For 7 crystals of space group P-4m2, the minimum optical phonon frequencies were calculated with LDA using VASP and are given below. The mean atomic mass is derived from the composition and does not depend on the calculations.

| crystal | mean atomic mass (u) | min. optical phonon at Γ (cm⁻¹) |
|---|---|---|
| B2AsN | 28 | 312.4 |
| ZnCdO2 | 52 | 94.5 |
| CdZnS2 | 60 | 64.3 |
| Ga2SbP | 73 | 68.4 |
| CdHgS2 | 94 | 34.5 |
| MgHgSe2 | 96 | 35.9 |
| GaInSb2 | 107 | 43.1 |

The minimum optical phonon frequency ranges from 34.5 cm⁻¹ for CdHgS2 to 312.4 cm⁻¹ for B2AsN. As a tendency, the mean atomic mass is lower for the crystals with a higher minimum optical phonon frequency. GaInSb2 does not follow this tendency: its minimum optical phonon frequency is higher than that of CdHgS2 (43.1 cm⁻¹ compared with 34.5 cm⁻¹), yet its mean atomic mass is higher (107 u compared with 94 u).